Below are the band gap and maximum zone-centre phonon frequency without LO shift of 7 crystals that contain calcium. We calculated them with AM05, using VASP. The mean atomic mass is not a calculated result. It follows directly from the formula.

```json
[
  {"crystal": "CaPbPBr (Pmm2)", "band gap (eV)": 0.0, "mean atomic mass (u)": 90, "max. phonon at Γ, no LO shift (cm⁻¹)": 292.2},
  {"crystal": "CaCl2 (fluorite)", "band gap (eV)": 4.8, "mean atomic mass (u)": 37, "max. phonon at Γ, no LO shift (cm⁻¹)": 187.9},
  {"crystal": "CaS (rock salt)", "band gap (eV)": 2.2, "mean atomic mass (u)": 36, "max. phonon at Γ, no LO shift (cm⁻¹)": 223.0},
  {"crystal": "CaZrO3 (P4mm)", "band gap (eV)": 3.5, "mean atomic mass (u)": 36, "max. phonon at Γ, no LO shift (cm⁻¹)": 591.3},
  {"crystal": "Ca2TiSnO6 (P4/mmm)", "band gap (eV)": 1.7, "mean atomic mass (u)": 34, "max. phonon at Γ, no LO shift (cm⁻¹)": 806.3},
  {"crystal": "CaF2 (fluorite)", "band gap (eV)": 7.4, "mean atomic mass (u)": 26, "max. phonon at Γ, no LO shift (cm⁻¹)": 312.7},
  {"crystal": "Ca2SiO4 (I4/mmm)", "band gap (eV)": 4.3, "mean atomic mass (u)": 25, "max. phonon at Γ, no LO shift (cm⁻¹)": 737.6}
]
```

Compare the mean atomic mass with the maximum zone-centre phonon frequency without LO shift. In most cases the crystal whose mean atomic mass is higher has the lower maximum zone-centre phonon frequency without LO shift. Compare CaPbPBr and CaCl2. CaPbPBr has the higher mean atomic mass, 90 u against 37 u. But its maximum zone-centre phonon frequency without LO shift, 292.2 cm⁻¹, is higher than the 187.9 cm⁻¹ of CaCl2.

Ca2TiSnO6 has the highest maximum zone-centre phonon frequency without LO shift in the table, at 806.3 cm⁻¹. CaCl2 has the lowest maximum zone-centre phonon frequency without LO shift, at 187.9 cm⁻¹. The mean maximum zone-centre phonon frequency without LO shift is 711.7 cm⁻¹ for the 3 crystals that contain oxygen, and 253.9 cm⁻¹ for the rest.

As a rule, AM05 underestimates band gaps compared with measurement.